### Computed elastic constant C12 and band gap across crystals of three elements

Here we collect 10 crystals of three elements and their elastic constant C12 and band gap. Every value was calculated with PBEsol, using Quantum ESPRESSO.

| crystal | structure | C12 (GPa) | band gap (eV) |
|---|---|---|---|
| TaCo2Ir | P4/mmm | 254.41 | 0.0 |
| TiNi2Sn | Heusler | 165.43 | 0.0 |
| TiGaAu | half-Heusler | 113.75 | 0.6 |
| TiAlAu | half-Heusler | 102.86 | 0.7 |
| AlCuAg | P3m1 | 100.97 | 0.0 |
| B2CS | I-42d | 83.66 | 1.2 |
| MgSiAs2 | I-42d | 46.16 | 1.1 |
| Sr2SbF | P4/mmm | 35.15 | 0.0 |
| CaCrO4 | I4_1/amd | 22.96 | 2.3 |
| Rb3BrCl2 | P-3m1 | 8.68 | 4.4 |

There is a rough trend that the band gap is smaller where the elastic constant C12 is higher. TiAlAu and Sr2SbF go the other way. Although the elastic constant C12 of TiAlAu (102.86 GPa) is higher than that of Sr2SbF (35.15 GPa), the band gap of TiAlAu (0.7 eV) is larger than that of Sr2SbF (0.0 eV). The elastic constant C12 ranges from 8.68 GPa for Rb3BrCl2 up to 254.41 GPa for TaCo2Ir.